For 6 point defects in crystals that contain yttrium, we calculated the change in volume per atom and distance to the site's neighbours with PET-OMat-S, using UPET 0.3.1, and collect the results here.

```
crystal  crystal structure                      defect  change in volume (%)  mean distance to neighbours (Å)
YAlO3                  R32                     16.7% N                   2.5                             2.13
YAlInN3               P3m1  Ti-doped, cell of 54 atoms                   0.6                             2.20
YNi2           cubic Laves  Ag-doped, cell of 24 atoms                   2.5                             2.62
Y2PCl3              P4/mmm   S-doped, cell of 24 atoms                  −0.7                             2.82
YFe3                  R-3m                     3.7% Co                   0.0                             2.52
YCo4B               P6/mmm  Hf-doped, cell of 36 atoms                  −1.2                             3.04
```

The largest distance to the site's neighbours in the table belongs to Hf-doped YCo4B (3.04 Å), the smallest to YAlO3 with 16.7% N (2.13 Å). As the change in volume per atom rises, the distance to the site's neighbours mostly drops, though not in every case. Compare Ag-doped YNi2 and Ti-doped YAlInN3: Ag-doped YNi2 has the larger change in volume per atom, 2.5 % against 0.6 %, yet its distance to the site's neighbours of 2.62 Å is larger than the 2.20 Å found for Ti-doped YAlInN3.